Scope: 6 cadmium vacancies. Quantities: maximum gap near the Fermi level and maximum atomic spin moment. Method: HSE06, run in VASP 6.6.1. Structural relaxation was done separately, with PBE, prior to these calculations.

\begin{tabular}{lrrrr}
\hline
crystal & crystal structure & defect & max. gap near the Fermi level (eV) & max. spin moment of an atom (μB) \\
\hline
Zn2CdSe3 & P3m1 & Cd vacancy, cell of 23 atoms & 1.4 & 0.28 \\
Zn3Cd2PbSe6 & Cm & Cd vacancy (site 1 of 2), cell of 35 atoms & 1.3 & 0.19 \\
CdTe & zinc blende & Cd vacancy, cell of 31 atoms & 1.2 & 0.16 \\
CdBr2 & – & Cd vacancy, sheet, cell of 35 atoms & 4.1 & 0.20 \\
CdF2 & fluorite & Cd vacancy, cell of 23 atoms & 5.1 & 0.16 \\
Ga2CdTe4 & I-4 & Cd vacancy, cell of 34 atoms & 1.2 & 0.22 \\
\hline
\end{tabular}

The maximum atomic spin moment does not follow the maximum gap near the Fermi level in any clear way here.